### Net spin moments per atom of crystals of space group Fdd2

The following table gives the net spin moments per atom for 11 crystals of space group Fdd2. The values are results of r2SCAN calculations run in VASP. Structural relaxation had been performed separately, with PBE+U, before the values reported here were computed. The column for mean atomic mass requires no calculation, since it is determined by the chemical formula. It should be kept in mind that not every crystal considered here is known to be synthesisable. Some exist only as calculated structures.

| crystal | mean atomic mass (u) | net moment per atom (μB) |
|---|---|---|
| BaVOF4 | 40.04 | 0.143 |
| TiV2TlF10 | 38.87 | 0.000 |
| CoAg2Si2O6 | 38.80 | 0.273 |
| MnAg2Si2O6 | 38.44 | 0.454 |
| RbK2Fe2O4 | 37.71 | 1.000 |
| SrVOF4 | 32.94 | 0.143 |
| Na2FeGe2O6 | 31.19 | 0.365 |
| Mn2Cr2O7 | 29.62 | 1.091 |
| CaVOF4 | 26.14 | 0.143 |
| Co2S2O9 | 25.08 | 0.000 |
| Li2CoC2O6 | 17.53 | 0.000 |

The mean atomic mass and the net spin moment per atom do not appear to be related in any systematic way for these crystals. Averaged over the 4 crystals that contain fluorine, the net spin moment per atom is 0.107 μB. The average for the other crystals is 0.455 μB.